### Crystals of four elements: mean nearest-neighbour distance, maximum zone-centre phonon frequency without LO shift and density

The table below lists the mean nearest-neighbour distance, maximum zone-centre phonon frequency without LO shift and density of 12 crystals of four elements. All values were calculated with SevenNet-l3i5 using SevenNet.

```
crystal	mean nearest-neighbour distance (Å)	max. phonon at Γ, no LO shift (cm⁻¹)	density (g/cm³)
CaZrTi2O6 (Fm-3m)	2.1013	833.61	4.6
Sr2NiReO6 (Fm-3m)	2.1212	808.00	6.8
Sr2HfRuO6 (I4/m)	2.1439	783.68	6.9
Li6SbAsO8 (P2)	1.9593	702.48	4.1
Y2Sc3BN6 (P3m1)	2.2291	656.91	4.9
Ti2RuBiO6 (R3)	2.0286	560.99	7.1
Cd2SiSnP4 (I-4)	2.3790	424.05	4.3
CoNiRuSi6 (P3m1)	2.3163	406.47	5.2
NiPd3Ir2Si3 (Pm)	2.3896	403.15	11.3
Fe2Ni8PdPt (Pm)	2.4649	272.27	10.4
YbMg2BiSb (P3m1)	2.9689	211.40	6.2
ZnPbTeSe (R3m)	2.7686	177.60	6.7
```

Crystals with a higher maximum zone-centre phonon frequency without LO shift tend to have a smaller mean nearest-neighbour distance. Sr2HfRuO6 and Ti2RuBiO6 are one example that goes against this tendency. Sr2HfRuO6 has the higher maximum zone-centre phonon frequency without LO shift (783.68 cm⁻¹ against 560.99 cm⁻¹), but its mean nearest-neighbour distance is larger: 2.1439 Å against 2.0286 Å. Among the crystals in the table, YbMg2BiSb has the largest mean nearest-neighbour distance (2.9689 Å), and Li6SbAsO8 has the smallest mean nearest-neighbour distance (1.9593 Å).